Minimum direct gap and effective hole mass of selected crystals that contain niobium

Calculation setup: r2SCAN, code unnamed. The table gives minimum direct gap and effective hole mass for 6 crystals that contain niobium. Structures were not relaxed at this level but taken from an LDA relaxation. The average atomic mass column is taken from the chemical formula, not computed.

```
crystal    structure  mean atomic mass (u)  minimum direct gap (eV)  hole mass (mₑ)
LaScNb2O8         C2                  41.5                      3.9           1.946
LaYNb2O8          C2                  45.1                      4.2           1.867
LaLuNb2O8         C2                  52.3                      4.2           1.804
LaNb2AlO8         C2                  40.0                      3.7           1.573
NbAsO4          Cmmm                  38.6                      0.6           1.194
NbSbO4          Cmmm                  46.4                      0.5           0.830
```

In most cases, the crystal with the larger effective hole mass also has the larger minimum direct gap. LaScNb2O8 and LaLuNb2O8 do not fit the tendency. The effective hole mass of LaScNb2O8 is larger (1.946 mₑ against 1.804 mₑ), while its minimum direct gap is smaller (3.9 eV against 4.2 eV).